### Band gap and maximum atomic spin moment of crystals that contain oxygen

Calculated values (SCAN, VASP) of the band gap and maximum atomic spin moment are listed for 11 crystals that contain oxygen. Structures: relaxed with rev-vdW-DF2 before these calculations. The mean atomic mass follows directly from the formula and was not calculated.

```
crystal    structure  band gap (eV)  max. spin moment of an atom (μB)  mean atomic mass (u)
MnH2O2          C2/m           1.50                              4.55                    18
NiH2O2          C2/m           2.69                              1.70                    19
VClO            P2/c           0.28                              1.70                    34
CrClO           P2/c           2.72                              2.80                    34
FeClO           P2/c           1.06                              3.95                    36
NiO        rock salt           0.86                              1.70                    37
FeCuSO        P4/nmm           0.00                              3.84                    42
Mn2Sb2O5       P-3m1           0.00                              4.51                    48
AlCoBi2O6       Pmm2           1.02                              2.98                    60
FeCuTeO       P4/nmm           0.00                              3.71                    66
CoBiSO2         Pmm2           0.26                              2.36                    66
```

In this table, maximum atomic spin moment and band gap show no clear relation. Mean maximum atomic spin moment: 3.83 μB for the 3 crystals that contain iron, 2.79 μB for the rest. MnH2O2 and Mn2Sb2O5 have nearly the same maximum atomic spin moment (4.55 μB and 4.51 μB) but clearly different band gaps: 1.50 eV and 0.00 eV.